A table of mean nearest-neighbour distance and maximum atomic spin moment for crystals of space group R-3 that contain oxygen

For 9 crystals of space group R-3 that contain oxygen, the mean nearest-neighbour distance and maximum atomic spin moment were calculated with PBE using VASP, and the results are given below.

| crystal | mean nearest-neighbour distance (Å) | max. spin moment of an atom (μB) |
|---|---|---|
| Sm2TiAlO6 | 2.030 | 5.3 |
| MnNiC2O6 | 1.469 | 4.5 |
| Mn3SO6 | 1.837 | 4.4 |
| La2CrFeO6 | 2.074 | 3.8 |
| ZnFeC2O6 | 1.469 | 3.6 |
| CdCo2Sb2P6O24 | 1.616 | 3.0 |
| TiCoO3 | 1.919 | 2.5 |
| Ca2LaFeO6 | 2.037 | 2.4 |
| CaCrB2O6 | 1.542 | 2.1 |

No clear connection between the mean nearest-neighbour distance and the maximum atomic spin moment can be seen in this table.